## Calculated volume per atom and lattice parameter c of crystals of space group P4_12_12

For 7 crystals of space group P4_12_12, the volume per atom and lattice parameter c below were calculated with SevenNet-0 using SevenNet 0.13.0.

\begin{tabular}{lrr}
\hline
crystal & volume per atom (Å³) & c (Å) \\
\hline
LiAlO2 & 10.833 & 6.32 \\
NaAlO2 & 12.909 & 7.10 \\
SiO2 & 15.363 & 7.11 \\
GeO2 & 15.754 & 7.29 \\
TeO2 & 15.813 & 7.60 \\
SeO2 & 16.294 & 7.37 \\
SnF2 & 19.301 & 8.59 \\
\hline
\end{tabular}

SnF2 has the largest volume per atom in the table (19.301 Å³), LiAlO2 the smallest volume per atom (10.833 Å³). Volume per atom and lattice parameter c tend to rise together: a larger volume per atom mostly means a larger lattice parameter c. SeO2 and TeO2 run against the tendency. SeO2 has the larger volume per atom, 16.294 Å³ against 15.813 Å³, yet the smaller lattice parameter c, 7.37 Å against 7.60 Å.